Computed volume per atom, basal-plane product of resistivity and mean free path and net spin moment per atom for crystals that contain iron

The table lists the volume per atom, basal-plane product of resistivity and mean free path and net spin moment per atom of 10 crystals that contain iron, calculated with PBEsol in VASP.

| crystal | structure | volume per atom (Å³) | basal-plane product of resistivity and mean free path (×10⁻¹⁶ Ω m²) | net moment per atom (μB) |
|---|---|---|---|---|
| FeNi3 | P4/mmm | 10.56 | 4.588 | 1.08 |
| MnFe3 | P4/mmm | 10.74 | 6.983 | 1.80 |
| FeCo | I4_1/amd | 10.80 | 6.305 | 1.99 |
| CrFe | P4/nmm | 10.94 | 5.438 | 0.94 |
| CrFe | P4/mmm | 10.95 | 8.697 | 0.90 |
| TiV2Fe3 | P-3m1 | 11.73 | 8.597 | 0.25 |
| FeNiPt2 | P4/mmm | 13.18 | 7.709 | 1.17 |
| FePd | WC type | 13.21 | 7.175 | 1.56 |
| FeW | P4/nmm | 13.29 | 8.348 | 0.80 |
| FePt | I4_1/amd | 13.45 | 9.877 | 1.62 |

With 9.877 ×10⁻¹⁶ Ω m², FePt shows the largest basal-plane product of resistivity and mean free path. FeNi3 shows the smallest, with 4.588 ×10⁻¹⁶ Ω m². In most cases, the volume per atom is larger where the basal-plane product of resistivity and mean free path is larger. The trend does not hold for CrFe (P4/mmm) and FePd. Although the basal-plane product of resistivity and mean free path of CrFe (P4/mmm) is larger (8.697 ×10⁻¹⁶ Ω m² versus 7.175 ×10⁻¹⁶ Ω m²), its volume per atom, 10.95 Å³, is smaller than that of FePd, 13.21 Å³.